**Calculated distance to the site's neighbours, change in volume per atom and substitution energy of point defects in crystals that contain platinum**

Below are distance to the site's neighbours, change in volume per atom and substitution energy of 16 point defects in crystals that contain platinum, all computed with PBEsol using VASP.

| crystal | crystal structure | defect | mean distance to neighbours (Å) | change in volume (%) | substitution energy (eV) |
|---|---|---|---|---|---|
| BaSrPt2As2 | P-3m1 | Ca-doped, cell of 24 atoms | 3.364 | -1.85 | 0.167 |
| GaInPt | half-Heusler | Zn-doped, cell of 24 atoms | 2.582 | -1.37 | 0.203 |
| Al3NiPt | P3m1 | Fe-doped, cell of 30 atoms | 2.542 | -1.30 | 1.981 |
| PtBiTe | P2_13 | Se-doped, cell of 24 atoms | 2.713 | -1.10 | 0.066 |
| PtIr | Pmmn | Co-doped, cell of 32 atoms | 2.704 | -0.84 | -0.109 |
| YPt3 | Cu3Au type | Ni-doped, cell of 32 atoms | 2.839 | -0.62 | 0.895 |
| Al4Ni3Pt | Cmmm | Ir-doped, cell of 32 atoms | 2.712 | -0.42 | 0.189 |
| In2Pt | antifluorite | Ir-doped, cell of 24 atoms | 2.731 | -0.27 | 0.955 |
| Hg4Pt | Im-3m | Pd-doped, cell of 25 atoms | 2.694 | -0.08 | 0.057 |
| PtTeS | P3m1 | Cl-doped, cell of 27 atoms | 2.518 | -0.07 | 0.547 |
| Pt2Si | I4/mmm | Zn-doped, cell of 24 atoms | 2.513 | -0.07 | 1.031 |
| TiPt3 | Cu3Au type | Ag-doped, cell of 32 atoms | 2.778 | 0.33 | 1.442 |
| SrPtSi | P2_13 | K-doped, cell of 24 atoms | 3.638 | 0.51 | 1.694 |
| HgPtSn | half-Heusler | Ga-doped, cell of 24 atoms | 2.824 | 0.86 | 0.549 |
| Ti3PtSi4 | Pm | Sc-doped, cell of 32 atoms | 2.652 | 1.03 | 0.003 |
| Al4CuPt | R-3m | Sn-doped, cell of 24 atoms | 2.816 | 1.84 | 0.336 |

No clear link between the change in volume per atom and the distance to the site's neighbours appears here. Values of distance to the site's neighbours run from 2.513 Å (Zn-doped Pt2Si) up to 3.638 Å (K-doped SrPtSi). The defects are neutral, and their energies are for atoms exchanged with the pure elements.